The table lists the density and lattice parameter a of 6 crystals of the CsCl type that contain gold, calculated with SevenNet-0 in SevenNet. The mean atomic mass in the table is not a calculated result but follows directly from the formula.

```
crystal  mean atomic mass (u)  density (g/cm³)  a (Å)
MgAu                    110.6            10.16   3.31
LiAu                    102.0            10.97   3.14
TiAu                    122.4            11.56   3.28
MnAu                    126.0            12.43   3.23
LuAu                    186.0            14.02   3.53
AuIr                    194.6            19.97   3.19
```

No clear connection between the mean atomic mass and the lattice parameter a can be seen in this table. LuAu has the largest lattice parameter a in the table, 3.53 Å, and LiAu has the smallest, 3.14 Å.